Data set on films with (110) faces, with surface energy, work function and density of states near the Fermi level

The table lists surface energy, work function and density of states near the Fermi level for 11 films with (110) faces, all calculated with PBE in VASP 6.6.1.

| crystal | crystal structure | film | surface energy (J/m²) | work function (eV) | DOS within 0.2 eV of the Fermi level (states/eV per atom) |
|---|---|---|---|---|---|
| Ti4CN3(110) | P4/mmm | 8.5 Å | 1.29 | 3.153 | 0.38 |
| HfSi2(110) | Cmcm | 10.7 Å | 1.84 | 3.215 | 0.39 |
| HfWTe8(110) | P422 | 18.7 Å | 0.15 | 3.964 | 0.34 |
| Li2PtSb(110) | F-43m | 18.0 Å | 0.61 | 4.014 | 0.32 |
| TaNbGa6(110) | Cmme | 11.5 Å | 1.19 | 4.256 | 0.53 |
| ScTaGe4(110) | F222 | 6.7 Å | 1.21 | 4.405 | 0.47 |
| W4Mo(110) | C2/m | 4.2 Å | 3.30 | 4.435 | 1.01 |
| AlNiCu(110) | half-Heusler | 3.9 Å | 1.23 | 4.455 | 0.45 |
| AlCu3(110) | Fm-3m | 4.1 Å | 1.31 | 4.635 | 0.43 |
| VPt2(110) | Immm | 8.9 Å | 1.99 | 5.129 | 1.20 |
| AuPd(110) | P4/nmm | 4.0 Å | 1.27 | 5.338 | 1.25 |

Of the crystals listed, AuPd(110) had the highest density of states near the Fermi level, 1.25 states/eV per atom, and Li2PtSb(110) the lowest density of states near the Fermi level, 0.32 states/eV per atom. On the whole, a higher density of states near the Fermi level went with a larger work function in this table. TaNbGa6(110) and AlCu3(110) did not fit the tendency. TaNbGa6(110) had the higher density of states near the Fermi level, 0.53 states/eV per atom against 0.43 states/eV per atom, and still the smaller work function, 4.256 eV against 4.635 eV.